The table below lists the elastic constant C12, elastic constant C44 and mean nearest-neighbour distance of 11 crystals of space group Pm-3, calculated with PET-OMat-S in UPET 0.3.1.

```
crystal  C12 (GPa)  C44 (GPa)  mean nearest-neighbour distance (Å)
AlGaMo6     136.47       88.2                                2.546
CoRhMo6     175.17       76.0                                2.502
Nb6CoRh      92.66       64.2                                2.633
Nb6AlPt     104.71       48.5                                2.675
CoAgMo6     159.24       46.9                                2.497
V6SnSb      116.71       42.2                                2.529
Ti6ZnNi      62.83       37.6                                2.534
Hf6AlSn      61.78       36.2                                2.831
Ti6AlNi      69.56       35.1                                2.532
Zr6ZnNi      58.16       14.0                                2.777
V6GaPb      118.50       12.8                                2.404
```

The largest mean nearest-neighbour distance belongs to Hf6AlSn, and the smallest to V6GaPb. Crystals with a higher elastic constant C12 mostly have a smaller mean nearest-neighbour distance. It does not hold for Nb6AlPt and Ti6ZnNi. Here the crystal with the higher elastic constant C12, Nb6AlPt (104.71 GPa against 62.83 GPa), is also the one whose mean nearest-neighbour distance is larger (2.675 Å against 2.534 Å).